Mean nearest-neighbour distance and density in a set of crystals of space group R3m

All values in the table are calculated results: the mean nearest-neighbour distance and density of 11 crystals of space group R3m, obtained with MACE-MPA-0 in MACE 0.3.16.

| crystal | mean nearest-neighbour distance (Å) | density (g/cm³) |
|---|---|---|
| Si3Ge2C5 | 1.81 | 4.11 |
| TiMoC | 2.11 | 6.90 |
| Si8GePb | 2.40 | 3.73 |
| Sc2AlGa2N5 | 2.15 | 5.32 |
| AlIn4As2P3 | 2.54 | 4.57 |
| SiSnC3 | 1.88 | 5.14 |
| EuO | 2.38 | 6.75 |
| MgSnCS | 2.23 | 3.73 |
| In4As3N | 2.48 | 5.58 |
| Ga2BiSb | 2.70 | 6.25 |
| Ti4C3 | 2.10 | 4.60 |

In this table we could not see any clear relation between the mean nearest-neighbour distance and the density. The 3 crystals that contain silicon have a mean density of 4.33 g/cm³, compared with 5.46 g/cm³ for the others.